## Band gaps of crystals that contain zinc

For 14 crystals that contain zinc, the band gaps were calculated with PBEsol+SOC, using GPAW. The values are given in the table below. The crystal structures had been relaxed with PBEsol before these calculations. Unlike the other columns, the mean atomic mass was not calculated but derived from the formula.

| crystal | structure | band gap (eV) | mean atomic mass (u) |
|---|---|---|---|
| ZnS | P6_3/mmc | 1.119 | 49 |
| ZnO | P6_3/mmc | 0.896 | 41 |
| ZnSiAs2 | I-42d | 0.966 | 61 |
| ZnCd3Se4 | Pm | 0.473 | 90 |
| ZnGeAsP | I2_12_12_1 | 0.743 | 61 |
| ZnGeP2 | I-42d | 1.061 | 50 |
| ZnPt3 | Cu3Au type | 0.000 | 163 |
| SrZrZn4Sb4 | P2/m | 0.000 | 93 |
| ZnCu2GeSe4 | I-42m | 0.000 | 73 |
| Ti6ZnSn | P-6m2 | 0.000 | 59 |
| MgZnSi2As4 | I-4 | 1.017 | 56 |
| CaZn2CdO4 | Amm2 | 0.783 | 43 |
| ZnCu2SiSe4 | I-42m | 0.316 | 67 |
| Zn2Cu4SiGeSe8 | Amm2 | 0.000 | 70 |

Crystals with a larger band gap mostly have a lower mean atomic mass. An exception is found in ZnCd3Se4 and Ti6ZnSn: ZnCd3Se4 has the larger band gap of the two (0.473 eV against 0.000 eV), yet its mean atomic mass is higher than that of Ti6ZnSn (90 u against 59 u). A mean band gap of 0.105 eV is found for the 3 crystals that contain copper, compared with 0.642 eV for the rest. It cannot be concluded from these calculations that all of the crystals listed can be made, since some exist only on paper.